Collected here are 7 crystals of space group Pmm2 together with their shear modulus, volume per atom, density and Poisson's ratio, as calculated in MACE with MACE-MPA-0.

| crystal | shear modulus (GPa) | volume per atom (Å³) | density (g/cm³) | Poisson's ratio |
|---|---|---|---|---|
| InCuSO | 18.33 | 17.77 | 5.288 | 0.370 |
| Al2GaIn3Sb3As3 | 22.37 | 29.55 | 4.955 | 0.306 |
| Ga3InSb4 | 23.31 | 31.30 | 5.379 | 0.287 |
| Sc2GaAuGe2 | 28.58 | 18.67 | 7.440 | 0.355 |
| Mn2FePd4Pt | 64.81 | 14.88 | 10.971 | 0.316 |
| Co3Rh | 97.49 | 11.92 | 9.743 | 0.299 |
| CrMoN2 | 163.96 | 9.10 | 8.029 | 0.295 |

The highest shear modulus belongs to CrMoN2 (163.96 GPa) and the lowest to InCuSO (18.33 GPa). Crystals with a higher shear modulus tend to have a higher density as well. One exception is CrMoN2, which has a higher shear modulus than Mn2FePd4Pt (163.96 GPa against 64.81 GPa) but a lower density (8.029 g/cm³ against 10.971 g/cm³). A mean shear modulus of 21.34 GPa belongs to the 3 crystals that contain indium, and one of 88.71 GPa to all the others.